The 10 crystals of space group P4/mmm in the following table were each treated with PBE in VASP 6.6.1, and the table shows the calculated Debye temperature, formation energy and density of states near the Fermi level.

```
crystal  elastic Debye temperature (K)  formation energy (eV/atom)  DOS within 0.2 eV of the Fermi level (states/eV per atom)
ZnPd                            310.75                       -0.55                                                       0.22
Sc2PBr3                         320.44                       -1.33                                                       0.36
NiRuSi4                         401.70                       -0.35                                                       0.35
MnIr                            480.03                       -0.25                                                       1.00
Sc2PN                           660.51                       -1.32                                                       0.08
FeCu3                           367.28                        0.08                                                       0.63
NiRuSi2                         448.91                       -0.45                                                       0.37
CoRu2Mo                         524.54                        0.00                                                       0.89
CuMo                            329.27                        0.24                                                       0.72
LaIn2Sn                         205.98                       -0.54                                                       0.54
```

No clear trend links the Debye temperature to the formation energy in these results. Of the crystals in the table, Sc2PN has the highest Debye temperature (660.51 K) and LaIn2Sn the lowest Debye temperature (205.98 K).